The net spin moments per atom given here for 10 crystals of three elements were obtained by calculation, with r2SCAN+rVV10 as the method and VASP as the code. A prior relaxation with PBEsol provided the crystal structures on which these calculations are based. The mean atomic mass listed here is derived from the formula, not computed by the workflow.

| crystal | mean atomic mass (u) | net moment per atom (μB) |
|---|---|---|
| NbCrPb (P-62m) | 117.4 | 0.792 |
| Rb2MnTe2 (Ibam) | 96.2 | 1.000 |
| FeCoNi (P3m1) | 57.8 | 1.747 |
| MnFeNi (I4mm) | 56.5 | 2.143 |
| GdScO3 (P3m1) | 50.0 | 1.400 |
| Ba3Mn2O8 (R-3m) | 50.0 | 0.308 |
| Mn3WO6 (R3) | 44.5 | 0.500 |
| NbFeO4 (I-4m2) | 35.5 | 0.000 |
| Li2MnF6 (P4_2/mnm) | 20.3 | 0.333 |
| Li2FeO3 (Cmc2_1) | 19.6 | 0.000 |

Comparing the columns shows that a larger net spin moment per atom mostly accompanies a higher mean atomic mass, even if the pattern has exceptions. The comparison between NbCrPb and MnFeNi departs from this pattern, since NbCrPb has the higher mean atomic mass, 117.4 u against 56.5 u, while its net spin moment per atom is smaller, 0.792 μB against 2.143 μB.